**Computed Poisson's ratio, Debye temperature and Young's modulus for a set of crystals of space group Cm that contain carbon**

For 16 crystals of space group Cm that contain carbon, the Poisson's ratio, Debye temperature and Young's modulus were determined by calculation. The method was MACE-MPA-0 and the code was MACE.

| crystal | Poisson's ratio | elastic Debye temperature (K) | Young's modulus (GPa) |
|---|---|---|---|
| Zr4Hf2C3N3 | 0.2214 | 645.1 | 448.1 |
| GeB12C2 | 0.2356 | 1062.2 | 321.1 |
| Ti5Mo2C3N4 | 0.2646 | 795.3 | 422.3 |
| Ta3Nb3CN5 | 0.2829 | 573.2 | 431.9 |
| Ti5GeSnC5 | 0.2929 | 562.5 | 220.9 |
| Si2Ge4Sn3C | 0.3062 | 270.0 | 71.5 |
| Si4Ge3Sn2C | 0.3142 | 302.7 | 75.4 |
| HfSi3Ge2C2 | 0.3218 | 361.3 | 113.0 |
| SiGe4Sn3C2 | 0.3259 | 274.3 | 75.5 |
| ZrSi3Ge2C2 | 0.3281 | 384.9 | 102.4 |
| Nb4CN3 | 0.3286 | 620.7 | 364.1 |
| SiPb2C | 0.3346 | 142.5 | 31.5 |
| TaNb2VC2 | 0.3453 | 414.3 | 213.0 |
| Ge4Sn3C3 | 0.3520 | 291.6 | 87.7 |
| Ta3Nb4VC5N3 | 0.3607 | 452.5 | 245.5 |
| GePb3C2 | 0.3682 | 160.8 | 44.1 |

A higher Debye temperature is, for the most part, accompanied by a higher Young's modulus. GeB12C2 and Ta3Nb3CN5 run counter to this tendency. The Debye temperature of GeB12C2 (1062.2 K) exceeds that of Ta3Nb3CN5 (573.2 K), whereas the Young's modulus of GeB12C2 (321.1 GPa) is lower than that of Ta3Nb3CN5 (431.9 GPa).

Calculations of this sort leave open whether every crystal here can be made, and some remain purely theoretical.